### Films that contain oxygen: band gap, electron affinity and ionisation energy

Using the unnamed code and r2SCAN+D3(BJ)-ATM, I worked out the band gap, electron affinity and ionisation energy of 9 films that contain oxygen. The results are gathered in the table. I used crystal structures that had already been relaxed with r2SCAN.

<table>
<tr><th>crystal</th><th>crystal structure</th><th>film</th><th>band gap (eV)</th><th>electron affinity (eV)</th><th>ionisation energy (eV)</th></tr>
<tr><td>KNa2AsO4(100)</td><td>I-42m</td><td>8.6 Å</td><td>3.872</td><td>2.68</td><td>6.5</td></tr>
<tr><td>LaYO3(10-10)</td><td>R32</td><td>3.5 Å</td><td>3.663</td><td>1.45</td><td>5.1</td></tr>
<tr><td>LiNbO3(001)</td><td>C2/c</td><td>9.8 Å</td><td>3.237</td><td>3.27</td><td>6.5</td></tr>
<tr><td>TiO2(11-20)</td><td>P6_222</td><td>6.7 Å</td><td>3.162</td><td>4.00</td><td>7.2</td></tr>
<tr><td>ZrHf3O8(100)</td><td>Cmmm</td><td>10.3 Å</td><td>3.057</td><td>4.15</td><td>7.2</td></tr>
<tr><td>MgZn4O5(110)</td><td>I4/mmm</td><td>4.3 Å</td><td>1.616</td><td>3.48</td><td>5.1</td></tr>
<tr><td>ScIn2Cu3O6(010)</td><td>C2/m</td><td>4.9 Å</td><td>0.913</td><td>3.64</td><td>4.6</td></tr>
<tr><td>AlInCu2O4(10-10)</td><td>P-3m1</td><td>5.3 Å</td><td>0.875</td><td>4.07</td><td>4.9</td></tr>
<tr><td>LiNbO2(11-20)</td><td>P6_3/mmc</td><td>4.3 Å</td><td>0.217</td><td>2.75</td><td>3.0</td></tr>
</table>

The ionisation energy and the band gap largely move in step: the higher the one, the larger the other, as a rule. The tendency does not hold for ZrHf3O8(100) compared with LaYO3(10-10). Although the ionisation energy of ZrHf3O8(100) is higher (7.2 eV against 5.1 eV), its band gap, 3.057 eV, is smaller than the 3.663 eV of LaYO3(10-10). The largest band gap in the table belongs to KNa2AsO4(100), at 3.872 eV, and the smallest to LiNbO2(11-20), at 0.217 eV.